**Computed mean nearest-neighbour distance, density and maximum zone-centre phonon frequency without LO shift for crystals that contain germanium**

The values in this table come from PET-OMat-S calculations in UPET 0.3.1 and cover the mean nearest-neighbour distance, density and maximum zone-centre phonon frequency without LO shift of 10 crystals that contain germanium. The formula alone fixes the mean atomic mass, so this column is not a calculated result.

| crystal | mean nearest-neighbour distance (Å) | mean atomic mass (u) | density (g/cm³) | max. phonon at Γ, no LO shift (cm⁻¹) |
|---|---|---|---|---|
| Ge7Sn5 (R3) | 2.59 | 91.8 | 5.265 | 242.4 |
| Fe5NiGeSn (Amm2) | 2.53 | 66.2 | 8.504 | 285.4 |
| Ge3N4 (P6_3/m) | 1.85 | 39.1 | 5.115 | 863.0 |
| SiGeSn2 (I2_12_12_1) | 2.57 | 84.5 | 4.894 | 339.3 |
| HfSiGe2O8 (Cmm2) | 1.87 | 40.0 | 6.602 | 832.8 |
| Li2CdSiGe2 (R3m) | 2.56 | 49.9 | 4.278 | 340.9 |
| Pt6SiGe2 (P-6) | 2.48 | 149.3 | 15.909 | 349.9 |
| LuNi2Ge2 (I4/mmm) | 2.49 | 87.5 | 9.242 | 264.7 |
| ZrGeO4 (P-4m2) | 1.96 | 38.0 | 5.712 | 682.0 |
| TiIrGe2 (Pmn2_1) | 2.55 | 96.3 | 9.729 | 292.1 |

Where the mean nearest-neighbour distance is larger, the maximum zone-centre phonon frequency without LO shift is mostly lower. SiGeSn2 departs from this tendency: its mean nearest-neighbour distance is larger than that of LuNi2Ge2 (2.57 Å against 2.49 Å), yet its maximum zone-centre phonon frequency without LO shift is higher (339.3 cm⁻¹ against 264.7 cm⁻¹). Ge7Sn5 marks the lower end of the maximum zone-centre phonon frequency without LO shift values with 242.4 cm⁻¹, and Ge3N4 the upper end with 863.0 cm⁻¹.